Calculations with PET-MAD-S 1.6 in UPET give the longitudinal speed of sound and maximum zone-centre phonon frequency without LO shift of the 11 crystals that contain vanadium listed here.

```
crystal,structure,longitudinal speed of sound (km/s),"max. phonon at Γ, no LO shift (cm⁻¹)"
VSiGe,I4mm,7.2,332.2
ZrVSi2,Pmmm,6.3,415.3
VGe2B,P3m1,4.6,476.9
Ti4VN5,Immm,9.1,559.0
Zr2HfV2N5,R-3m,7.2,614.9
VWC2,Pmm2,7.3,618.9
Ta5VC6,C2/m,5.8,684.4
Sr2VGaO6,P4/mmm,7.5,729.7
VWC,I-4m2,5.8,798.8
TaVC2,P-6,6.4,801.4
Mg4V2O9,P-3c1,8.3,822.7
```

The maximum zone-centre phonon frequency without LO shift ranges from 332.2 cm⁻¹ for VSiGe to 822.7 cm⁻¹ for Mg4V2O9. No consistent pattern links the maximum zone-centre phonon frequency without LO shift to the longitudinal speed of sound in these data. The 4 crystals that contain carbon have a mean maximum zone-centre phonon frequency without LO shift of 725.9 cm⁻¹, compared with 564.4 cm⁻¹ for the others.